## Elastic constant C44 and transverse speed of sound of crystals of four elements

For 13 crystals of four elements, the table gives the elastic constant C44 and transverse speed of sound as PET-OMat-S calculations in UPET yield them.

| crystal | structure | C44 (GPa) | transverse speed of sound (km/s) |
|---|---|---|---|
| Cs3SbAsBr9 | P3m1 | 4.7 | 1.08 |
| NiAgAsI | R3m | 7.4 | 1.39 |
| Cd4Hg2SeS5 | P3m1 | 14.5 | 1.73 |
| Rb2KAsF6 | Fm-3m | 6.2 | 1.87 |
| SrAlGaS4 | P4/nbm | 18.1 | 2.57 |
| HfVRu2O8 | P-4m2 | 30.3 | 2.61 |
| NaYNi4Si2 | P-6m2 | 17.5 | 2.64 |
| NaFeSb2O6 | R3 | 31.1 | 2.66 |
| Be2GeSnAs4 | I-4 | 51.8 | 2.93 |
| HfW2Si3Ge3 | I4mm | 133.9 | 3.30 |
| AlGa2In2N5 | I-4m2 | 111.2 | 3.73 |
| ZrTi2WN4 | P-3m1 | 158.0 | 4.25 |
| Ti3Mo2C2N3 | R3m | 153.9 | 4.48 |

ZrTi2WN4 has the highest elastic constant C44 in the table, 158.0 GPa, and Cs3SbAsBr9 the lowest, 4.7 GPa. A higher transverse speed of sound usually goes with a higher elastic constant C44, although the trend is not strict.

Compare Rb2KAsF6 with NiAgAsI: the transverse speed of sound of Rb2KAsF6, 1.87 km/s, exceeds that of NiAgAsI, 1.39 km/s, yet the elastic constant C44 of Rb2KAsF6, 6.2 GPa, is lower than the 7.4 GPa of NiAgAsI. A mean elastic constant C44 of 141.0 GPa characterizes the 3 crystals that contain nitrogen, while the remaining crystals average 31.6 GPa.